# Lattice parameter c and density of states near the Fermi level computed for crystals of space group P-3m1 that contain nitrogen

Below are calculated values of the lattice parameter c and density of states near the Fermi level for 14 crystals of space group P-3m1 that contain nitrogen, obtained with optB88-vdW in CP2K 2026.2.

```
crystal   c (Å)  DOS within 0.2 eV of the Fermi level (states/eV per atom)
ZrTi2N3  7.5782                                                      0.385
TiNb2N3  7.6994                                                      0.449
ZrTa2N3  7.7434                                                      0.373
HfTi2N3  7.4639                                                      0.361
HfNb2N3  7.8090                                                      0.437
ZrTaN2   5.8767                                                      0.412
TaNbN2   5.8862                                                      0.285
Zr2HfN3  7.9611                                                      0.318
TiTaN2   5.5680                                                      0.569
HfTaN2   5.8272                                                      0.420
ZrW2N3   7.6669                                                      0.456
ZrNb2N3  7.7796                                                      0.452
ZrV2N3   7.3448                                                      0.753
Zr2MoN3  7.6555                                                      0.532
```

Sorting the crystals by density of states near the Fermi level gives no clear ordering of the lattice parameter c. Across the table, the lattice parameter c ranges from 5.5680 Å for TiTaN2 to 7.9611 Å for Zr2HfN3. The 5 crystals that contain tantalum have a mean lattice parameter c of 6.1803 Å, compared with 7.6620 Å for the others.